For 10 crystals that contain chromium, the mean nearest-neighbour distance, net spin moment per atom and formation energy were computed with PBEsol using VASP, and the results are given in the table.

```
crystal,structure,mean nearest-neighbour distance (Å),net moment per atom (μB),formation energy (eV/atom)
CrCdTe2,R3m,2.700,1.00,0.000
TiCrNi2Sb2,R3m,2.508,0.65,-0.290
Cr6Sb5P,R32,2.462,1.14,0.067
Cr2Co2SiGe,P-3m1,2.358,0.67,-0.243
Ti4CrN3,P6_3/mmc,2.157,0.28,-1.400
Hf2Nb2CrN5,I4/mmm,2.114,0.22,-1.367
HfTi4CrN6,P3m1,2.105,0.16,-1.707
RbKCrF6,F-43m,2.079,0.22,-2.742
Cr2CN,P4/mmm,2.029,0.76,-0.182
ZnCr2O4,I4_1/amd,1.961,0.00,-1.927
```

Of the crystals listed, CrCdTe2 has the largest mean nearest-neighbour distance, at 2.700 Å, and ZnCr2O4 has the smallest, at 1.961 Å. Crystals with a larger mean nearest-neighbour distance generally have a larger net spin moment per atom as well. Against this tendency, the net spin moment per atom of Ti4CrN3 is smaller than that of Cr2CN, 0.28 μB as opposed to 0.76 μB, even though Ti4CrN3 has the larger mean nearest-neighbour distance of the two (2.157 Å as opposed to 2.029 Å).